**Crystals that contain nitrogen, maximum atomic spin moments**

Table of maximum atomic spin moments for 11 crystals that contain nitrogen. The calculations were done in Quantum ESPRESSO 7.5 with PBE. The crystal structures were relaxed beforehand with PBEsol. For the mean atomic mass, the formula is all we need, so it isn't a result of the calculations.

```
crystal             max. spin moment of an atom (μB)  mean atomic mass (u)
Hf2CrCN2 (I4mm)                                2.267                    75
Hf4TiCrC2N4 (Amm2)                             2.223                    74
CrN (I4/mmm)                                   1.933                    33
CrN (rock salt)                                1.807                    33
Ca3FeN3 (P6_3/m)                               1.586                    31
TiCrCN (Cm)                                    1.564                    31
TaCrN2 (P-6)                                   1.183                    65
HfCrNO (R3m)                                   0.966                    65
Mg2VBiN4 (I-4m2)                               0.960                    46
Co3Ni3N2 (P321)                                0.688                    48
CrMo2Si2N5 (R3m)                               0.000                    37
```

Of all crystals in the table, Hf2CrCN2 has the largest maximum atomic spin moment (2.267 μB) and CrMo2Si2N5 the smallest maximum atomic spin moment (0.000 μB). Sorting by mean atomic mass leaves the maximum atomic spin moment column without any clear trend. Among the crystals, 3 contain carbon. Their mean maximum atomic spin moment is 2.018 μB, against 1.140 μB for the remaining ones.